# Calculated elastic constant C11, formation energy and elastic constant C12 of crystals that contain mercury

For 9 crystals that contain mercury, the elastic constant C11, formation energy and elastic constant C12 were calculated with r2SCAN, using the unnamed code. The results are given in the following table.

| crystal | structure | C11 (GPa) | formation energy (eV/atom) | C12 (GPa) |
|---|---|---|---|---|
| BaHgSe2 | R-3m | 24 | -1.260 | 17.3 |
| Ga2HgTe4 | I-42m | 51 | -0.359 | 35.5 |
| Li2HgSiSe4 | I-42m | 57 | -0.842 | 36.8 |
| HgSe | zinc blende | 59 | -0.255 | 45.4 |
| MgHgTe2 | R3m | 62 | -0.620 | 30.5 |
| HgZnTe2 | P6_3mc | 67 | -0.357 | 33.4 |
| Cd3HgTe3S | R3m | 69 | -0.498 | 35.5 |
| ZnHgS2 | P6_3mc | 91 | -0.573 | 50.3 |
| MgHgS2 | P4/mmm | 130 | -0.835 | 47.2 |

Within this set of crystals, the elastic constant C12 and the formation energy showed no clear connection. Of the crystals in the table, HgSe had the highest formation energy, at -0.255 eV/atom, and BaHgSe2 the lowest, at -1.260 eV/atom.